We consider 7 crystals of space group R-3m. For each of them, volume per atom, Poisson's ratio and transverse speed of sound were calculated with PET-OMAD-S, using UPET.

```
crystal	volume per atom (Å³)	Poisson's ratio	transverse speed of sound (km/s)
TiTa2B6	8.801	0.169	4.643
ZrHf2TaN4	11.226	0.277	3.267
Hf3Sn3N8	13.155	0.307	3.067
Cu3AgRu4	13.169	0.349	2.624
GaInSb2	25.224	0.364	1.523
K4CdBi2	45.667	0.294	1.204
Cs4HgP2	42.888	0.315	1.191
```

Next we compare the volume per atom with the transverse speed of sound. Crystals with a larger volume per atom mostly have a lower transverse speed of sound. K4CdBi2 and Cs4HgP2 run against this tendency. Although K4CdBi2 has the larger volume per atom (45.667 Å³, compared with 42.888 Å³ for Cs4HgP2), its transverse speed of sound of 1.204 km/s is higher than the 1.191 km/s of Cs4HgP2. The largest volume per atom in the table belongs to K4CdBi2, at 45.667 Å³. The smallest belongs to TiTa2B6, at 8.801 Å³.